### Table of effective hole mass and maximum atomic spin moment for crystals that contain oxygen

The following effective hole mass and maximum atomic spin moment of 9 crystals that contain oxygen come from calculations I ran in VASP with PBEsol+U. The geometries come from a prior relaxation with PBEsol. The mean atomic mass column comes from the formula alone, not from the calculations.

```
crystal    structure  hole mass (mₑ)  max. spin moment of an atom (μB)  mean atomic mass (u)
Mn2MoSiO7         Cm             1.5                             4.538                  31.4
TiMn2MoO7         Cm             1.4                             4.533                  33.2
ScFeBi2O6         R3             1.6                             4.242                  61.5
KCrO2           C2/m             2.7                             2.945                  30.8
CrAuO2          C2/m             0.4                             2.934                  70.2
NaCrO2          C2/m             2.2                             2.932                  26.7
TiMnPb2O6      Fm-3m             0.4                             2.920                  61.3
LiCrO2          C2/m             2.3                             2.900                  22.7
MgTi2NiO6         R3             1.8                             1.742                  27.5
```

Down the group, the effective hole mass shows no steady trend: LiCrO2 2.3 mₑ, NaCrO2 2.2 mₑ, KCrO2 2.7 mₑ. On the whole, the effective hole mass falls as the mean atomic mass rises, though not for every pair. ScFeBi2O6 goes against this. Its mean atomic mass is higher than that of TiMn2MoO7 (61.5 u against 33.2 u), yet its effective hole mass is larger (1.6 mₑ against 1.4 mₑ). Mean effective hole mass: 1.1 mₑ for the 3 crystals that contain manganese, 1.8 mₑ for the rest. ScFeBi2O6 and TiMnPb2O6 have nearly the same mean atomic mass (61.5 u and 61.3 u) but clearly different effective hole mass (1.6 mₑ and 0.4 mₑ).